Crystals of two elements: density of states near the Fermi level and Fermi velocity

Below are 10 crystals of two elements with their density of states near the Fermi level and Fermi velocity. The values come from AM05 calculations in VASP. The geometries used here come from relaxations with PBEsol. The mean atomic mass needs no calculation beyond the formula itself.

```
crystal             DOS within 0.2 eV of the Fermi level (states/eV per atom)  mean atomic mass (u)  mean Fermi velocity (×10⁵ m/s)
TiCo3 (Cu3Au type)                                                       1.32                  56.2                             2.3
TaW (Cmmm)                                                               0.72                 182.4                             6.5
MoP (WC type)                                                            0.39                  63.5                             6.3
Fe3Ni (Cu3Au type)                                                       1.43                  56.6                             2.5
AlNi (R-3m)                                                              0.40                  42.8                             6.4
SiGe (NiAs type)                                                         0.35                  50.4                            11.7
WP (WC type)                                                             0.38                 107.4                             6.9
NbN (NiAs type)                                                          0.20                  53.5                             4.8
FeCo (CsCl type)                                                         0.83                  57.4                             3.6
MnFe3 (Cmmm)                                                             1.07                  55.6                             3.0
```

The Fermi velocity tends to fall as the density of states near the Fermi level rises. The tendency does not hold for TaW and NbN. Although TaW has the higher density of states near the Fermi level of the two (0.72 states/eV per atom, 0.20 states/eV per atom), its Fermi velocity of 6.5 ×10⁵ m/s is higher than the 4.8 ×10⁵ m/s of NbN. The mean density of states near the Fermi level is 1.11 states/eV per atom over the 3 crystals that contain iron and 0.54 states/eV per atom over the remainder. Of all the entries, Fe3Ni has the highest density of states near the Fermi level, at 1.43 states/eV per atom. The lowest is that of NbN, at 0.20 states/eV per atom.